### Calculated longitudinal speed of sound, mean nearest-neighbour distance and bulk modulus for crystals that contain antimony

This table covers 13 crystals that contain antimony and gives longitudinal speed of sound, mean nearest-neighbour distance and bulk modulus for each. The values come from PET-MAD-S 1.6 calculations run in UPET 0.3.1.

| crystal | structure | longitudinal speed of sound (km/s) | mean nearest-neighbour distance (Å) | bulk modulus (GPa) |
|---|---|---|---|---|
| Ga3SbPN | P3m1 | 4.72 | 2.21 | 77.3 |
| Al3In3Sb2AsP3 | P1 | 4.77 | 2.50 | 59.4 |
| Al2Ga3Sb2As3 | Imm2 | 4.70 | 2.50 | 58.8 |
| AlGaIn2SbAs3 | Pm | 4.30 | 2.54 | 56.6 |
| NaCu2SbS4 | I-42m | 4.52 | 2.38 | 55.9 |
| Cd2Si2Sb3P | C2 | 4.19 | 2.47 | 54.2 |
| In4SbAs2P | R3m | 4.01 | 2.63 | 54.0 |
| GaIn2Sb2P | P3m1 | 3.94 | 2.62 | 49.7 |
| MgGeSbAs | I2_12_12_1 | 4.25 | 2.56 | 48.3 |
| Ga2InSb3 | Imm2 | 3.78 | 2.68 | 45.3 |
| LiBeSb | P6_3/mmc | 4.41 | 2.62 | 41.0 |
| NaSrSb | P-62m | 3.85 | 3.25 | 29.8 |
| K2Mg2SbP | P4mm | 4.46 | 2.99 | 27.7 |

The highest longitudinal speed of sound belongs to Al3In3Sb2AsP3 (4.77 km/s), and the lowest longitudinal speed of sound to Ga2InSb3 (3.78 km/s). Where the longitudinal speed of sound is higher, the mean nearest-neighbour distance is mostly smaller. One exception is K2Mg2SbP. Its longitudinal speed of sound is higher than that of Cd2Si2Sb3P, 4.46 km/s against 4.19 km/s. Yet its mean nearest-neighbour distance is larger, 2.99 Å against 2.47 Å. Split the table. The 3 crystals that contain aluminium average 4.59 km/s in longitudinal speed of sound, the remaining ones 4.21 km/s.